# Films with (110) faces: calculated ionisation energy, electron affinity and band gap

The values below are ionisation energy, electron affinity and band gap of 6 films with (110) faces, computed with PBE+D3(BJ) as implemented in VASP 6.6.1. These calculations start from structures relaxed with another method, r2SCAN.

<table>
<tr><th>crystal</th><th>crystal structure</th><th>film</th><th>ionisation energy (eV)</th><th>electron affinity (eV)</th><th>band gap (eV)</th></tr>
<tr><td>Sr2SeS(110)</td><td>P4/mmm</td><td>15.5 Å</td><td>4.5</td><td>2.171</td><td>2.375</td></tr>
<tr><td>NaLiSiH6(110)</td><td>F-43m</td><td>7.5 Å</td><td>4.6</td><td>2.857</td><td>1.729</td></tr>
<tr><td>CuPN2(110)</td><td>I-42d</td><td>7.7 Å</td><td>5.6</td><td>4.150</td><td>1.462</td></tr>
<tr><td>H4BrN(110)</td><td>P-43m</td><td>5.6 Å</td><td>5.7</td><td>1.890</td><td>3.782</td></tr>
<tr><td>AlP(110)</td><td>zinc blende</td><td>17.4 Å</td><td>5.7</td><td>4.477</td><td>1.199</td></tr>
<tr><td>Li2SiO3(110)</td><td>Cmc2_1</td><td>13.7 Å</td><td>6.8</td><td>2.337</td><td>4.436</td></tr>
</table>

Crystals with a larger band gap mostly have a smaller electron affinity, though not without exception. Compare Li2SiO3(110) and Sr2SeS(110): the band gap is 4.436 eV for Li2SiO3(110) and 2.375 eV for Sr2SeS(110), yet the electron affinity of Li2SiO3(110), 2.337 eV, is larger than that of Sr2SeS(110), 2.171 eV. The electron affinity ranges from 1.890 eV for H4BrN(110) to 4.477 eV for AlP(110).